Table of density of states near the Fermi level and net spin moment per atom for crystals of four elements

Below are 13 crystals of four elements with their density of states near the Fermi level and net spin moment per atom. The values come from calculations with LDA, run in VASP. The crystal structures were relaxed beforehand with a different method, PBE+D3(BJ). The mean atomic mass is not a calculated result. It follows from the formula.

```
crystal    structure  DOS within 0.2 eV of the Fermi level (states/eV per atom)  net moment per atom (μB)  mean atomic mass (u)
TaReSe2S2       P3m1                                                        0.8                      0.00                 98.20
VMoSe2S2       P-6m2                                                        0.6                      0.00                 61.49
TiReSe2S2      P-6m2                                                        0.9                      0.03                 76.02
VMo2Se3S3       P3m1                                                        0.3                      0.03                 63.99
CrWAs2Cl2      P-6m2                                                        0.8                      0.04                 76.10
VWSeS3          P3m1                                                        0.5                      0.08                 68.32
Ti2VSe2S4       P3m1                                                        0.4                      0.08                 48.10
VAsSe2S2        P3m1                                                        0.6                      0.10                 57.99
VBiSe2S2        P3m1                                                        0.7                      0.11                 80.33
VInSe2S2        P3m1                                                        0.7                      0.11                 64.64
ZrVSe3S         P3m1                                                        0.4                      0.15                 68.52
ZrV2Se5S        P3m1                                                        0.6                      0.16                 68.89
ZrHfVSe6        P3m1                                                        0.6                      0.20                 88.28
```

The 3 crystals that contain zirconium have a mean net spin moment per atom of 0.17 μB. The others have a mean of 0.06 μB. The net spin moment per atom varies without a clear pattern as the density of states near the Fermi level changes.